This table covers 6 crystals that contain lithium. For each it gives density and effective hole mass, as calculated with PBE using VASP.

\begin{tabular}{lrr}
\hline
crystal & density (g/cm³) & hole mass (mₑ) \\
\hline
Li2Be2SiS (P4mm) & 1.869 & 0.550 \\
Li3Sb (Fm-3m) & 3.369 & 0.285 \\
SrLiLaZr3O9 (P3m1) & 4.966 & 1.614 \\
LiAuCl2 (R-3m) & 5.704 & 1.029 \\
LiPbOF (P4/nmm) & 7.720 & 1.206 \\
CsLiTa2O6 (R3m) & 7.192 & 1.718 \\
\hline
\end{tabular}

At 7.720 g/cm³, the density of LiPbOF is the highest here. The density of Li2Be2SiS, 1.869 g/cm³, is the lowest. Most pairs of crystals follow one pattern. The one with the higher density also has the larger effective hole mass. This does not hold for Li3Sb and Li2Be2SiS. Li3Sb has the higher density of the two, 3.369 g/cm³ against 1.869 g/cm³. Its effective hole mass of 0.285 mₑ is smaller than the 0.550 mₑ of Li2Be2SiS. The table can be split by whether the crystals contain oxygen. The 3 that do have a mean density of 6.626 g/cm³. The others have a mean of 3.647 g/cm³. Such calculations leave open whether the crystals can be made. Some of them have not gone beyond paper.